Minimum direct gap, density and mean nearest-neighbour distance of crystals of three elements: calculated values

The minimum direct gap, density and mean nearest-neighbour distance of 6 crystals of three elements have been calculated with revPBE+D3(BJ), using CP2K. The results are collected in the following table. It should be kept in mind that the mean atomic mass is given by the formula alone.

| crystal | structure | minimum direct gap (eV) | mean atomic mass (u) | density (g/cm³) | mean nearest-neighbour distance (Å) |
|---|---|---|---|---|---|
| AlB3N4 | Imm2 | 2.79 | 14.43 | 2.59 | 1.496 |
| BaSeO4 | F-43m | 3.31 | 46.72 | 4.04 | 1.935 |
| SrSeO4 | F-43m | 3.04 | 38.43 | 3.53 | 1.919 |
| TlAsI4 | Cmmm | 0.57 | 131.15 | 5.26 | 2.948 |
| CaSeO4 | F-43m | 2.79 | 30.51 | 2.88 | 1.912 |
| Al3AsP2 | P3m1 | 2.58 | 36.30 | 2.94 | 2.354 |

The largest mean nearest-neighbour distance in the table is found for TlAsI4 (2.948 Å), the smallest for AlB3N4 (1.496 Å). Crystals with a larger mean nearest-neighbour distance tend to have a higher mean atomic mass as well. An exception is found in Al3AsP2 and BaSeO4: the mean nearest-neighbour distance of Al3AsP2 is larger (2.354 Å against 1.935 Å), yet its mean atomic mass is lower (36.30 u against 46.72 u). The mean nearest-neighbour distance is seen to rise at every step of the series CaSeO4 1.912 Å, SrSeO4 1.919 Å, BaSeO4 1.935 Å, in which a single element is replaced by the next one down its group.